**Calculated band gap and elastic constant C12 of crystals of space group Fm-3m**

The table lists the band gap and elastic constant C12 of 10 crystals of space group Fm-3m, calculated with PBE in GPAW.

| crystal | band gap (eV) | C12 (GPa) |
|---|---|---|
| Mg7Nb | 0.000 | 40.6 |
| Cs2GaAgF6 | 2.611 | 37.7 |
| Fe3Sn | 0.000 | 138.6 |
| Cs2SiF6 | 6.990 | 12.2 |
| ZrNiF6 | 1.679 | 28.0 |
| Li3Bi | 0.381 | 23.9 |
| Fe3Si | 0.000 | 184.0 |
| Fe3Ge | 0.000 | 161.9 |
| Rb2SiF6 | 7.076 | 11.7 |
| AlFe3 | 0.000 | 159.8 |

Crystals with a larger band gap tend to have a lower elastic constant C12. The trend does not hold everywhere. Compared with Li3Bi, Cs2GaAgF6 has a larger band gap (2.611 eV against 0.381 eV), but its elastic constant C12 is higher (37.7 GPa against 23.9 GPa). Along Fe3Si 184.0 GPa, Fe3Ge 161.9 GPa, Fe3Sn 138.6 GPa, one element changes down a single group, and each step brings a smaller value of the elastic constant C12. On average, the elastic constant C12 is 161.1 GPa for the 4 crystals that contain iron and 25.7 GPa for the rest.